We calculated density, mean nearest-neighbour distance and maximum atomic spin moment for 14 crystals that contain iron. The method was PBEsol, and the program was the unnamed code.

| crystal | structure | density (g/cm³) | mean nearest-neighbour distance (Å) | max. spin moment of an atom (μB) |
|---|---|---|---|---|
| FeNi2C | Cc | 8.02 | 1.865 | 1.8 |
| Fe2MoB4 | Immm | 7.36 | 1.930 | 0.7 |
| Sr2TiFeO6 | P4/mmm | 5.51 | 2.052 | 2.5 |
| Mn4Fe7RhSi4 | P-43m | 7.92 | 2.383 | 2.5 |
| CrFe2 | P-3m1 | 8.35 | 2.401 | 2.0 |
| MnFe6Co | Amm2 | 8.60 | 2.409 | 2.3 |
| V3Fe3Co2 | P-4m2 | 8.01 | 2.432 | 2.3 |
| MnFe2Co3Ni6 | Pmm2 | 9.05 | 2.447 | 2.8 |
| FeCo2Ni2 | C2/m | 9.15 | 2.449 | 2.5 |
| Fe3Ni8Pt | Pmmm | 10.41 | 2.469 | 2.9 |
| ZnFe2Ni3 | P4/mmm | 8.88 | 2.478 | 2.6 |
| Fe6CoNi2Pd2Pt | Cm | 10.54 | 2.512 | 2.8 |
| FeNi2Pt | P4/mmm | 12.79 | 2.564 | 3.0 |
| Fe2Co3Pd3 | Fmmm | 10.17 | 2.591 | 2.9 |

FeNi2Pt has the largest maximum atomic spin moment in the table, at 3.0 μB. Fe2MoB4 has the smallest, at 0.7 μB. Where the mean nearest-neighbour distance is larger, the maximum atomic spin moment is usually larger too.

MnFe6Co and Sr2TiFeO6 go against the tendency. The mean nearest-neighbour distance is larger for MnFe6Co, at 2.409 Å against 2.052 Å. Its maximum atomic spin moment is still smaller, at 2.3 μB against 2.5 μB. For the 3 crystals that contain platinum, the mean maximum atomic spin moment is 2.9 μB. For the rest it is 2.3 μB.